### Calculated band gaps of crystals of three elements

We calculated the band gaps of 14 crystals of three elements with HLE17 in VASP. The results are collected in the table. The structures used here had been relaxed with HSE06 in a previous step. The mean atomic mass is not a calculated result but follows directly from the formula.

| crystal | structure | mean atomic mass (u) | band gap (eV) |
|---|---|---|---|
| YCuO2 | R-3m | 46.11 | 3.3 |
| CsPbI3 | Cmcm | 144.16 | 3.1 |
| LaNbO4 | C2/c | 49.30 | 3.1 |
| ZrSnO4 | I4_1md | 45.66 | 2.9 |
| ScBN2 | P3m1 | 20.95 | 2.7 |
| ZrSnO4 | Pmm2 | 45.66 | 2.6 |
| BaCu2O2 | I4_1/amd | 59.28 | 2.5 |
| K2PtCl6 | Fm-3m | 54.00 | 2.2 |
| BaHfN2 | P4/nmm | 85.96 | 1.7 |
| InCuO2 | R-3m | 52.59 | 0.9 |
| WMoO6 | P4/n | 46.97 | 0.6 |
| SrGeO3 | cubic perovskite | 41.65 | 0.5 |
| AlBAs2 | P3m1 | 46.91 | 0.4 |
| WMo3O12 | P4 | 41.48 | 0.3 |

The mean atomic mass does not follow the band gap in any clear way here. Of the crystals listed, YCuO2 has the largest band gap (3.3 eV) and WMo3O12 the smallest (0.3 eV).